# Computed mean nearest-neighbour distance and density of crystals of three elements

What you see in the table are the mean nearest-neighbour distance and density of 16 crystals of three elements, calculated with SevenNet-l3i5 using SevenNet. Keep in mind that the mean atomic mass comes from the formula, not from the calculations.

| crystal | structure | mean atomic mass (u) | mean nearest-neighbour distance (Å) | density (g/cm³) |
|---|---|---|---|---|
| Mg2AgAu | P4/mmm | 88.36 | 2.88 | 8.0 |
| Ta3Si5Ge | C2 | 83.99 | 2.58 | 9.3 |
| Y2SeO2 | P-3m1 | 57.76 | 2.44 | 5.4 |
| TiNiSi2 | Pmn2_1 | 40.68 | 2.43 | 5.1 |
| LaCo2P2 | I4/mmm | 63.74 | 2.40 | 6.6 |
| La3ScO6 | P3m1 | 55.77 | 2.31 | 6.0 |
| NaZnF3 | cubic perovskite | 29.07 | 2.20 | 3.6 |
| LaAgO2 | R-3m | 69.69 | 2.16 | 5.8 |
| Ti4PC | I-4m2 | 39.08 | 2.16 | 4.3 |
| LaCrO3 | Pnma | 47.78 | 2.10 | 6.4 |
| TiMoN | I4_1md | 52.61 | 2.07 | 7.1 |
| GdTaO4 | P2/c | 67.03 | 2.00 | 8.6 |
| Zr3TiO8 | I-42m | 37.46 | 2.00 | 5.4 |
| SiGe3O8 | Pmmm | 31.16 | 1.86 | 5.6 |
| NbAlO4 | Cmc2_1 | 30.65 | 1.85 | 4.1 |
| Si2GeC3 | P3m1 | 27.47 | 1.80 | 4.0 |

- Roughly speaking, the crystals that have the larger mean nearest-neighbour distance are also the ones with the higher mean atomic mass, though there are exceptions.
- Not every pair fits. For TiNiSi2 the mean nearest-neighbour distance is 2.43 Å and for GdTaO4 it is 2.00 Å, so TiNiSi2 is ahead there. Its mean atomic mass, however, is lower: 40.68 u for TiNiSi2, 67.03 u for GdTaO4.
- NaZnF3 and TiMoN break the pattern too. NaZnF3 has the larger mean nearest-neighbour distance of the two (2.20 Å against 2.07 Å), but its mean atomic mass of 29.07 u is lower than the 52.61 u of TiMoN.
- If you scan the mean nearest-neighbour distance column, the top value belongs to Mg2AgAu with 2.88 Å and the bottom value to Si2GeC3 with 1.80 Å.
- For NaZnF3 and LaAgO2 the mean nearest-neighbour distance is almost equal, 2.20 Å versus 2.16 Å. The mean atomic mass is not: 29.07 u versus 69.69 u.